# The minimum direct gap, ionisation energy and electron affinity of films with (110) faces that contain germanium

This table holds calculated minimum direct gap, ionisation energy and electron affinity for 14 films with (110) faces that contain germanium. The method was PBEsol, run in GPAW 26.7.0.

\begin{tabular}{lrrrrr}
\hline
crystal & crystal structure & film & minimum direct gap (eV) & ionisation energy (eV) & electron affinity (eV) \\
\hline
Ge2SnPb3Te6(110) & – & 10 Å, Ge at the surface & 0.44 & 4.575 & 4.213 \\
GeSnTeSe(110) & P4mm & 8.9 Å & 0.45 & 4.473 & 4.028 \\
Ge(110) & diamond & 12.1 Å, H-capped & 0.92 & 4.297 & 3.715 \\
GeSnSeS(110) & Pmc2\_1 & 11.7 Å & 1.05 & 4.889 & 4.090 \\
Si3Ge2(110) & C2/m & 7.7 Å, H-capped & 1.54 & 4.786 & 3.383 \\
SiGe2Sn(110) & I-42d & 4.1 Å, H-capped & 1.96 & 4.929 & 3.091 \\
Si2GeC(110) & I-42d & 3.5 Å & 1.04 & 4.981 & 4.300 \\
GeO2(110) & I-42d & 7.2 Å & 2.21 & 8.127 & 5.930 \\
GeSnO4(110) & I4\_1md & 4.6 Å & 2.11 & 8.209 & 6.110 \\
Ge3Sn(110) & C2/m & 11.9 Å, H-capped & 0.47 & 4.401 & 3.928 \\
GeSn(110) & zinc blende & 8.6 Å, H-capped & 0.79 & 4.468 & 3.782 \\
Si2Ge(110) & C2/m & 11.1 Å, H-capped & 1.47 & 4.748 & 3.637 \\
SiGeSn(110) & C2/m & 7.9 Å, H-capped & 2.04 & 4.937 & 3.340 \\
SiGe(110) & zinc blende & 9.8 Å, H-capped & 0.98 & 4.490 & 3.508 \\
\hline
\end{tabular}

Crystals with a larger minimum direct gap mostly have a higher ionisation energy as well. Ge(110) is an exception. Its minimum direct gap is larger than that of Ge2SnPb3Te6(110), 0.92 eV against 0.44 eV. Yet its ionisation energy is lower, 4.297 eV against 4.575 eV. Si3Ge2(110) and Si2GeC(110) form another exception. Si3Ge2(110) has the larger minimum direct gap, 1.54 eV against 1.04 eV. Its ionisation energy is nonetheless lower, 4.786 eV against 4.981 eV.